The table below lists the distance to the site's neighbours and change in volume per atom of 7 point defects in crystals that contain calcium, all calculated with PET-OMat-S in UPET.

| crystal | crystal structure | defect | mean distance to neighbours (Å) | change in volume (%) |
|---|---|---|---|---|
| SrCaSi | Pnma | 25% As | 3.315 | −0.102 |
| Ca2N | R-3m | 14.3% C | 2.482 | 5.495 |
| Ca3Ga8 | Immm | 6.25% Zn | 2.476 | −0.721 |
| CaGaN | P4/nmm | Hf-doped, cell of 24 atoms | 2.248 | −3.916 |
| CaZn5Cd2O8 | P3m1 | 25% In | 2.191 | 0.286 |
| CaV2O5 | Pmmn | 25% Nb | 1.810 | 3.061 |
| CaN2 | I4/mmm | 10% C | 1.213 | 1.767 |

Knowing the change in volume per atom of a crystal in this table tells one little about its distance to the site's neighbours. No crystal in the table has a distance to the site's neighbours above that of SrCaSi with 25% As, which comes to 3.315 Å, and none falls below that of CaN2 with 10% C, at 1.213 Å.